Each of the 6 point defects in crystals that contain tungsten in the table has its distance to the site's neighbours, change in volume per atom and density of states near the Fermi level from a calculation with r2SCAN, run in the unnamed code.

| crystal | crystal structure | defect | mean distance to neighbours (Å) | change in volume (%) | DOS within 0.4 eV of the Fermi level (states/eV per atom) |
|---|---|---|---|---|---|
| WMo | CsCl type | 25% Pb | 2.7810 | 5.061 | 0.82 |
| WMoSi2Ge2 | Amm2 | Zr-doped, cell of 36 atoms | 2.7205 | 1.713 | 0.22 |
| WSi2 | I4/mmm | Al-doped, cell of 27 atoms | 2.6484 | 0.830 | 0.16 |
| WP2 | Cmc2_1 | Se-doped, cell of 36 atoms | 2.2681 | 0.698 | 0.17 |
| Ta2NbW5 | P2/m | 12.5% Hf | 2.8262 | 0.501 | 0.59 |
| W | bcc | Cd-doped, cell of 32 atoms | 2.8081 | 0.401 | 0.41 |

As a rule, though not without exceptions, a higher density of states near the Fermi level goes with a larger distance to the site's neighbours in this table. The tendency does not hold for WMo with 25% Pb and Ta2NbW5 with 12.5% Hf. The density of states near the Fermi level of WMo with 25% Pb is higher (0.82 states/eV per atom against 0.59 states/eV per atom), but its distance to the site's neighbours is smaller (2.7810 Å against 2.8262 Å). WMo with 25% Pb has the highest density of states near the Fermi level in the table, 0.82 states/eV per atom, and Al-doped WSi2 has the lowest, at 0.16 states/eV per atom.